Below are calculated elastic constant C12 and volume per atom for 13 crystals that contain tin. Method: SevenNet-l3i5, program: SevenNet.

| crystal | C12 (GPa) | volume per atom (Å³) |
|---|---|---|
| Fe2NiSn (F-43m) | 143.6 | 13.52 |
| Co2AuSn (P-6m2) | 134.9 | 17.06 |
| Si7Sn (P-43m) | 54.2 | 22.05 |
| RbLaSn2S6 (P4/mmm) | 40.9 | 25.53 |
| SnS (rock salt) | 25.5 | 24.96 |
| MgSnO3 (R32) | 107.6 | 11.71 |
| ZnCr4SnC2 (P-6m2) | 122.5 | 12.02 |
| SnO2 (P3_221) | 10.9 | 18.01 |
| Si8Ge3Sn (P3m1) | 50.1 | 22.28 |
| ThPtSn (half-Heusler) | 77.8 | 26.46 |
| SiSn3C4 (P-43m) | 102.6 | 14.71 |
| Co5Au4Sn3 (P3m1) | 208.3 | 16.45 |
| Si2SnPbC2 (P3m1) | 81.7 | 17.86 |

The largest volume per atom belongs to ThPtSn (26.46 Å³), the smallest to MgSnO3 (11.71 Å³). There is a rough inverse trend. A higher elastic constant C12 usually comes with a smaller volume per atom. This does not hold for ThPtSn and SnO2, though: the elastic constant C12 of ThPtSn is higher (77.8 GPa compared with 10.9 GPa), yet its volume per atom is larger than that of SnO2 (26.46 Å³ compared with 18.01 Å³). 3 of the crystals contain carbon. Their volume per atom averages 14.86 Å³, while the others come to 19.80 Å³.